The densities of states near the Fermi level shown here were obtained from vdW-DF-cx calculations in VASP for 7 crystals that contain aluminium. For the geometry, structures that had previously been relaxed with PBEsol were used. No calculation was needed for the mean atomic mass, as it was obtained from the formula of each crystal.

| crystal | structure | DOS within 0.2 eV of the Fermi level (states/eV per atom) | mean atomic mass (u) |
|---|---|---|---|
| AlOs3 | Fm-3m | 1.1 | 149.4 |
| CeAlSn | I4_1md | 2.3 | 95.3 |
| AlMo3 | Fm-3m | 0.8 | 78.7 |
| LaAl2Ni | Cmmm | 0.8 | 62.9 |
| Al4NiRu | R-3m | 0.5 | 44.6 |
| AlCo | CsCl type | 0.4 | 43.0 |
| Al5Rh | Amm2 | 0.4 | 39.6 |

Crystals with a higher density of states near the Fermi level tended to have a higher mean atomic mass as well. CeAlSn and AlOs3 went against this. With 2.3 states/eV per atom, CeAlSn had a higher density of states near the Fermi level than AlOs3, which had 1.1 states/eV per atom. Even so, the mean atomic mass of CeAlSn, 95.3 u, was lower than that of AlOs3, 149.4 u.